Computed maximum atomic spin moment and density of states near the Fermi level of point defects in crystals that contain iron

Below are 12 point defects in crystals that contain iron. For each one, the table shows the maximum atomic spin moment and density of states near the Fermi level that come out of our PBEsol calculations in GPAW.

| crystal | crystal structure | defect | max. spin moment of an atom (μB) | DOS within 0.4 eV of the Fermi level (states/eV per atom) |
|---|---|---|---|---|
| TiFe | CsCl type | 12.5% Co | 0.3 | 0.5 |
| FeNiB2 | Amm2 | Co-doped, cell of 24 atoms | 0.8 | 0.5 |
| Fe2CuO4 | spinel | Au-doped, cell of 28 atoms | 1.3 | 0.8 |
| Fe2P | P-62m | 16.7% Ni | 2.0 | 0.8 |
| FeCo | P3m1 | 8.33% Ni | 2.2 | 1.4 |
| AlFe3 | Fm-3m | Al-on-Fe antisite (next to 4 Al and 4 Fe), cell of 32 atoms | 2.4 | 0.9 |
| Fe9Co7 | Pm-3m | 5.56% Mn | 2.7 | 0.7 |
| AlFeCu3Pd3 | P-4m2 | 16.7% Ga | 3.0 | 0.6 |
| FeRu2Sn | Heusler | Fe-on-Ru antisite, cell of 32 atoms | 3.0 | 0.7 |
| Fe3Ni5Pt4 | Cmmm | Pt vacancy, cell of 23 atoms | 3.0 | 0.9 |
| Fe3O4 | Fd-3m | Zn-doped, cell of 28 atoms | 3.6 | 0.5 |
| Mn2FeSe2S | P3m1 | Se vacancy (next to 3 Fe and 3 Mn), cell of 23 atoms | 3.7 | 0.8 |

If we plot density of states near the Fermi level against maximum atomic spin moment for these crystals, we get no clear pattern.